**Table: density of states near the Fermi level and defect formation energy of point defects in crystals that contain ruthenium**

This table holds density of states near the Fermi level and defect formation energy of 7 point defects in crystals that contain ruthenium, each computed with r2SCAN using VASP.

| crystal | crystal structure | defect | DOS within 0.4 eV of the Fermi level (states/eV per atom) | defect formation energy (eV) |
|---|---|---|---|---|
| V15Ru | Pm-3m | B interstitial, cell of 33 atoms | 1.2 | 0.549 |
| Ir5Ru3 | Amm2 | Ru vacancy (site 1 of 3), cell of 31 atoms | 1.0 | 1.421 |
| Nb7Ru | I4/mmm | Nb vacancy (site 1 of 3), cell of 31 atoms | 0.9 | 2.379 |
| AlAgRhRu | F-43m | Al-on-Ru antisite, cell of 32 atoms | 0.9 | -1.547 |
| Nb3Ru | P4/mmm | Ru vacancy, cell of 31 atoms | 0.7 | 3.617 |
| Al3Ru2 | I4/mmm | Al vacancy (next to 6 Al and 8 Ru), cell of 44 atoms | 0.4 | 3.340 |
| Al3Rh2Ru | P4/mmm | H interstitial, cell of 25 atoms | 0.2 | 0.544 |

Knowing the density of states near the Fermi level of a crystal here says little about its defect formation energy. The defect formation energy ranges from -1.547 eV for the Al-on-Ru antisite in AlAgRhRu to 3.617 eV for the Ru vacancy in Nb3Ru.

The defect energies assume neutral defects and atoms exchanged with the pure elements.